Collected here are the lattice parameter a, density, maximum zone-centre phonon frequency without LO shift and bulk modulus of 17 crystals of space group Pm-3. None of the values is taken from experiment, since each was obtained in a PET-OMat-S calculation with UPET 0.3.1.

<table>
<tr><th>crystal</th><th>a (Å)</th><th>density (g/cm³)</th><th>max. phonon at Γ, no LO shift (cm⁻¹)</th><th>bulk modulus (GPa)</th></tr>
<tr><td>Ta6GeSn</td><td>5.26</td><td>14.60</td><td>209.2</td><td>181.66</td></tr>
<tr><td>AgPtW6</td><td>5.06</td><td>18.04</td><td>227.1</td><td>258.45</td></tr>
<tr><td>ZnNiW6</td><td>4.97</td><td>16.62</td><td>245.2</td><td>251.89</td></tr>
<tr><td>Ta6ZnNi</td><td>5.13</td><td>14.85</td><td>246.4</td><td>178.72</td></tr>
<tr><td>CoPtW6</td><td>4.99</td><td>18.16</td><td>253.0</td><td>282.67</td></tr>
<tr><td>CoAgMo6</td><td>4.97</td><td>10.07</td><td>254.8</td><td>223.11</td></tr>
<tr><td>V6SnSb</td><td>4.95</td><td>7.48</td><td>256.2</td><td>153.22</td></tr>
<tr><td>Nb6AlIn</td><td>5.27</td><td>7.91</td><td>266.7</td><td>141.51</td></tr>
<tr><td>CoRhMo6</td><td>4.93</td><td>10.24</td><td>273.9</td><td>246.34</td></tr>
<tr><td>Nb6AlPt</td><td>5.21</td><td>9.16</td><td>280.8</td><td>161.00</td></tr>
<tr><td>Cr6GaPb</td><td>4.74</td><td>9.17</td><td>281.5</td><td>159.29</td></tr>
<tr><td>CoNiMo6</td><td>4.88</td><td>9.93</td><td>285.6</td><td>239.64</td></tr>
<tr><td>V6PtSi</td><td>4.75</td><td>8.18</td><td>321.0</td><td>194.08</td></tr>
<tr><td>AlPtW6</td><td>5.03</td><td>17.33</td><td>326.3</td><td>254.17</td></tr>
<tr><td>AlPtMo6</td><td>4.99</td><td>10.66</td><td>333.0</td><td>218.81</td></tr>
<tr><td>AlGaMo6</td><td>4.96</td><td>9.15</td><td>338.4</td><td>214.06</td></tr>
<tr><td>Cr6InSi</td><td>4.67</td><td>7.41</td><td>370.7</td><td>182.09</td></tr>
</table>

At the upper end of the bulk modulus values stands CoPtW6 with 282.67 GPa, and at the lower end stands Nb6AlIn with 141.51 GPa. On the whole, the bulk modulus is higher where the density is higher, even if not every pair of crystals follows this pattern. One pair that departs from this trend is Ta6ZnNi and CoNiMo6. Although the density of Ta6ZnNi is higher (14.85 g/cm³ compared with 9.93 g/cm³), its bulk modulus of 178.72 GPa is lower than the 239.64 GPa found for CoNiMo6.